### Films with (110) faces and their density of states near the Fermi level, mean nearest-neighbour distance, surface energy and work function

The table below lists density of states near the Fermi level, mean nearest-neighbour distance, surface energy and work function for 12 films with (110) faces, all calculated at the PBEsol level with the unnamed plane-wave code.

```
crystal        crystal structure    film  DOS within 0.2 eV of the Fermi level (states/eV per atom)  mean nearest-neighbour distance (Å)  surface energy (J/m²)  work function (eV)
Fe5Co4Ni(110)             P4/mmm   4.0 Å                                                       0.76                               2.3362                  2.479                 4.9
MnFe2Co(110)                P4mm   7.9 Å                                                       1.20                               2.3704                  2.958                 4.9
Th3LaZn2(110)               Fmm2   9.7 Å                                                       1.21                               2.9561                  1.232                 3.4
TiTaSi4(110)                F222   6.2 Å                                                       0.66                               2.4405                  2.753                 4.3
ThGe2(110)              I4_1/amd   5.7 Å                                                       0.62                               2.6518                  0.932                 3.9
Ti(110)                      fcc   5.7 Å                                                       1.83                               2.6934                  2.106                 3.4
Fe5CoNi4(110)               P2/m   6.4 Å                                                       0.98                               2.3929                  2.866                 4.6
LaBi2(110)                  Cmce   9.2 Å                                                       0.81                               3.1871                  0.829                 3.5
CoCu2(110)                  C2/m   4.7 Å                                                       0.97                               2.3515                  2.288                 4.4
ZrN(110)               rock salt   9.7 Å                                                       0.35                               2.2002                  2.847                 2.8
AlNiCu(110)                 I4mm  10.3 Å                                                       0.51                               2.4214                  1.669                 4.9
Ta2Ni3(110)               P4/nmm   8.9 Å                                                       0.62                               2.4814                  2.471                 4.8
```

- As a rule, a higher surface energy goes along with a smaller mean nearest-neighbour distance in this table.
- For TiTaSi4(110) and CoCu2(110), things go the other way: TiTaSi4(110) leads in surface energy with 2.753 J/m² against 2.288 J/m², but its mean nearest-neighbour distance is larger, at 2.4405 Å compared with 2.3515 Å.
- Ranked by surface energy, MnFe2Co(110) stands at the top with 2.958 J/m² and LaBi2(110) at the bottom with 0.829 J/m².
- On average, the surface energy comes to 2.768 J/m² for the 3 crystals that contain iron, against 1.903 J/m² for the rest.